# Table of formation energy and maximum zone-centre phonon frequency without LO shift for crystals that contain lutetium

Listed below are 9 crystals that contain lutetium with their formation energy and maximum zone-centre phonon frequency without LO shift, as calculated with PET-OMat-S in UPET.

```
crystal          structure  formation energy (eV/atom)  max. phonon at Γ, no LO shift (cm⁻¹)
LuBi             rock salt                     -0.6923                                   101
LuGa2Ni2            I4/mmm                     -0.5096                                   260
LuYMgAl              F-43m                     -0.2678                                   235
LuScC3N6                Cm                     -0.8210                                  2105
Lu2Fe3Ru3Si4          P2/m                     -0.5938                                   463
LuSi                  Cmcm                     -0.7886                                   348
LuScAlN3              I4mm                     -1.5590                                   736
LuIn3C3           P6_3/mmc                      0.4870                                   574
LuPdSb        half-Heusler                     -1.0748                                   149
```

Of the crystals listed, LuIn3C3 had the highest formation energy, 0.4870 eV/atom, and LuScAlN3 had the lowest formation energy, -1.5590 eV/atom. Between the formation energy and the maximum zone-centre phonon frequency without LO shift, the table revealed no consistent tendency. Some of these crystals exist only on paper, and calculations of this kind did not show whether all of them can be made.